**Computed density of states near the Fermi level and maximum shift of a host atom across point defects in crystals that contain nitrogen**

We report the density of states near the Fermi level and maximum shift of a host atom of 10 point defects in crystals that contain nitrogen, calculated at the PBEsol level with VASP 6.6.1.

| crystal | crystal structure | defect | DOS within 0.4 eV of the Fermi level (states/eV per atom) | max. shift of a host atom (Å) |
|---|---|---|---|---|
| InN | rock salt | C interstitial, cell of 33 atoms | 0.129 | 0.65 |
| AlInSbN | P3m1 | Al vacancy, cell of 35 atoms | 0.223 | 0.44 |
| Zr3HfCN3 | R3m | C interstitial, cell of 33 atoms | 0.286 | 0.35 |
| TaNbN2 | P-6m2 | Nb vacancy, cell of 35 atoms | 0.214 | 0.16 |
| TiNb4CN4 | C2/m | Nb vacancy (next to 2 C and 4 N), cell of 29 atoms | 0.383 | 0.15 |
| TaW2CN2 | P3m1 | W vacancy (next to 6 N), cell of 23 atoms | 0.279 | 0.12 |
| ZrN | NiAs type | Zr vacancy, +0.8% biaxial strain in the (0001) plane, cell of 35 atoms | 0.275 | 0.12 |
| TiN | rock salt | H interstitial, cell of 33 atoms | 0.394 | 0.11 |
| YSc2N3 | P-3m1 | N vacancy (next to 6 Sc), cell of 23 atoms | 0.182 | 0.07 |
| Ta5NbN6 | Pmm2 | N vacancy (site 3 of 4), cell of 23 atoms | 0.256 | 0.02 |

No clear relation between density of states near the Fermi level and maximum shift of a host atom is apparent in this table.